Calculated net spin moment per atom and degree of spin polarisation near the Fermi level of crystals of space group P3m1 that contain selenium

Values of net spin moment per atom and degree of spin polarisation near the Fermi level are given for 6 crystals of space group P3m1 that contain selenium. They were obtained from PBE calculations run in GPAW 26.7.0. Structures: relaxed with PBEsol prior to these calculations. The column of mean atomic mass is obtained directly from the composition.

| crystal | mean atomic mass (u) | net moment per atom (μB) | degree of spin polarisation (%) |
|---|---|---|---|
| CrCuTeSe | 80.53 | 0.76 | 67.14 |
| FePb2TeSe2 | 125.96 | 0.62 | 60.93 |
| Cr3PtTe3Se | 101.60 | 1.21 | 45.12 |
| ZrHfVSe6 | 88.28 | 0.21 | 35.54 |
| Fe3PtTe3Se | 103.05 | 0.56 | 24.56 |
| CrPb2TeSe2 | 125.32 | 0.53 | 1.23 |

Extremes of degree of spin polarisation near the Fermi level: maximum 67.14 % (CrCuTeSe), minimum 1.23 % (CrPb2TeSe2). The table shows a broad positive relation between degree of spin polarisation near the Fermi level and net spin moment per atom: a higher degree of spin polarisation near the Fermi level usually accompanies a larger net spin moment per atom. The trend does not hold for CrCuTeSe relative to Cr3PtTe3Se: degree of spin polarisation near the Fermi level 67.14 % against 45.12 %, net spin moment per atom 0.76 μB against 1.21 μB. The crystal with the higher degree of spin polarisation near the Fermi level thus has the smaller net spin moment per atom.